## Defect formation energy, outward shift of the neighbours and maximum shift of a host atom for a set of point defects in crystals that contain potassium

Table contents: defect formation energy, outward shift of the neighbours and maximum shift of a host atom of 9 point defects in crystals that contain potassium, from r2SCAN calculations performed with VASP.

| crystal | crystal structure | defect | defect formation energy (eV) | mean outward shift of neighbours (Å) | max. shift of a host atom (Å) |
|---|---|---|---|---|---|
| KPH2SO3 | Cm | O vacancy (next to 1 H), cell of 31 atoms | 3.6 | −0.970 | 0.995 |
| KH2N | P2_1/m | H vacancy, cell of 31 atoms | 2.2 | 0.135 | 0.828 |
| KCuH3 | I4/mcm | H vacancy (1-fold site), cell of 29 atoms | 0.3 | 0.352 | 0.479 |
| KNaCl2 | P4/mmm | Na vacancy, cell of 31 atoms | 5.1 | 0.305 | 0.347 |
| KNaNbSbO6 | F-43m | Na-on-Nb antisite, cell of 40 atoms | 13.5 | 0.096 | 0.345 |
| KHg2 | Imma | K vacancy, cell of 23 atoms | 1.3 | −0.043 | 0.131 |
| K2Te | antifluorite | K vacancy, cell of 23 atoms | 3.0 | 0.112 | 0.124 |
| K2PtC2 | P-3m1 | Pt vacancy, cell of 29 atoms | 2.1 | −0.001 | 0.100 |
| KInS2 | R-3m | In-on-K antisite, cell of 28 atoms | 2.0 | −0.008 | 0.032 |

No correlation between outward shift of the neighbours and maximum shift of a host atom can be identified from these values. The largest outward shift of the neighbours is found for the H vacancy in KCuH3, the smallest outward shift of the neighbours for the O vacancy in KPH2SO3. Defects are treated in the neutral charge state. Formation energies are given relative to the pure elements as reservoirs.